Crystals of space group P-3m1 compared by formation energy and volume per atom

With MACE-MPA-0 in MACE 0.3.16, we calculate the formation energy and volume per atom of 8 crystals of space group P-3m1 and list them below.

| crystal | formation energy (eV/atom) | volume per atom (Å³) |
|---|---|---|
| Sn2PbS3 | -0.4466 | 25.8 |
| SrAl2Si2 | -0.3044 | 22.6 |
| ScTlCu2O4 | -1.5986 | 14.5 |
| Ce2ZrO6 | -3.5594 | 12.8 |
| ZrHf5C2N4 | -1.5500 | 12.1 |
| Al3CoNi2 | -0.6279 | 11.9 |
| Ti2MnFe9N3 | -0.2142 | 10.7 |
| Al3GaCu4O8 | -2.0144 | 10.6 |

The volume per atom is largest for Sn2PbS3 and smallest for Al3GaCu4O8: 25.8 Å³ against 10.6 Å³. We see no clear link between the volume per atom and the formation energy here. With a volume per atom of 10.7 Å³ for Ti2MnFe9N3 and 10.6 Å³ for Al3GaCu4O8, the two are close. Their formation energy is not: -0.2142 eV/atom and -2.0144 eV/atom.